## Computed lattice parameter c, band gap and volume per atom of crystals of space group P4/mmm that contain hydrogen

For 6 crystals of space group P4/mmm that contain hydrogen, the lattice parameter c, band gap and volume per atom were calculated with PBE using SIESTA 5.4.2, and the results are collected in the table. The column for mean atomic mass was filled in from the formulas, not from the calculations.

```json
[
  {"crystal": "LaH2F", "c (Å)": 4.66, "band gap (eV)": 2.1, "mean atomic mass (u)": 40, "volume per atom (Å³)": 24.895},
  {"crystal": "YH2F", "c (Å)": 4.36, "band gap (eV)": 2.6, "mean atomic mass (u)": 27, "volume per atom (Å³)": 19.777},
  {"crystal": "Mg2AsH", "c (Å)": 3.67, "band gap (eV)": 0.0, "mean atomic mass (u)": 31, "volume per atom (Å³)": 16.881},
  {"crystal": "InH2F", "c (Å)": 4.38, "band gap (eV)": 0.0, "mean atomic mass (u)": 34, "volume per atom (Å³)": 15.900},
  {"crystal": "ScH2F", "c (Å)": 4.05, "band gap (eV)": 2.2, "mean atomic mass (u)": 16, "volume per atom (Å³)": 15.355},
  {"crystal": "CaMgH4", "c (Å)": 5.12, "band gap (eV)": 0.0, "mean atomic mass (u)": 11, "volume per atom (Å³)": 11.001}
]
```

In this table, the band gap and the lattice parameter c showed no clear relation. The lattice parameter c ranged from 3.67 Å for Mg2AsH to 5.12 Å for CaMgH4, so these two crystals had the smallest and the largest lattice parameter c in the set.